# Densities of states near the Fermi level across a set of crystals that contain silver

Using GPAW 26.7.0 with r2SCAN, the densities of states near the Fermi level were calculated for 10 crystals that contain silver. The table below shows what came out. The atomic positions and cell shapes come from an earlier relaxation with PBE. The mean atomic mass is not a result of the calculations. It follows directly from the chemical formula.

| crystal | mean atomic mass (u) | DOS within 0.2 eV of the Fermi level (states/eV per atom) |
|---|---|---|
| TiAg3 (Cu3Au type) | 93 | 0.95 |
| AgS (zinc blende) | 70 | 0.92 |
| Zr3Ag4Ge2 (P-62m) | 94 | 0.42 |
| Ag3Pt (Pnnm) | 130 | 0.33 |
| LiTlAg2 (I4/mmm) | 107 | 0.30 |
| CdAg2 (Immm) | 109 | 0.29 |
| Li2AgSn (F-43m) | 60 | 0.26 |
| CuAg2Sn (P2_1/m) | 99 | 0.25 |
| Sr2AgCBr (P4/mmm) | 75 | 0.25 |
| AgInTe2 (R3m) | 119 | 0.15 |

The mean atomic mass and the density of states near the Fermi level show no clear connection in these results. The density of states near the Fermi level spans a range from 0.15 states/eV per atom for AgInTe2 up to 0.95 states/eV per atom for TiAg3. These are the lowest and highest values in the table. For TiAg3 the mean atomic mass is 93 u, and for Zr3Ag4Ge2 it is 94 u, which is very close. The density of states near the Fermi level of the two is not close at all: 0.95 states/eV per atom compared with 0.42 states/eV per atom.